For 11 point defects in crystals that contain oxygen, I give the maximum gap near the Fermi level and maximum atomic spin moment below. These are calculated values, obtained with PBEsol as implemented in GPAW 26.7.0.

```
crystal   crystal structure                                                             defect  max. gap near the Fermi level (eV)  max. spin moment of an atom (μB)
GeSn3O8                Pmmm                         Sn vacancy (site 1 of 3), cell of 23 atoms                                1.03                              0.35
Na3SbO3               I-43m                                          P-doped, cell of 28 atoms                                1.46                              0.17
MgZnO2                 P3m1                                       Mg vacancy, cell of 35 atoms                                1.84                              0.18
ScIn3O6                  R3                                                           8.33% Cd                                1.88                              0.07
YScTa2O8                 P2                                   Y interstitial, cell of 25 atoms                                1.94                              0.31
ZnWO4                  P2/c                                         Bi-doped, cell of 24 atoms                                2.15                              0.22
Ti2SnO6                  C2                                   H interstitial, cell of 37 atoms                                2.20                              0.24
Al2O3                   R-3                                          P-doped, cell of 40 atoms                                2.62                              0.27
CsAlO2             I4_1/amd  Hg-doped, −1% biaxial strain in the (001) plane, cell of 32 atoms                                2.95                              0.09
RbYO2                  R-3m                                         Ca-doped, cell of 28 atoms                                3.67                              0.06
HfO2                 Pca2_1                                       Hf vacancy, cell of 23 atoms                                4.15                              0.51
```

The Hf vacancy in HfO2 has the largest maximum atomic spin moment here (0.51 μB), while Ca-doped RbYO2 has the smallest (0.06 μB). Across this table, knowing the maximum gap near the Fermi level says little about the maximum atomic spin moment.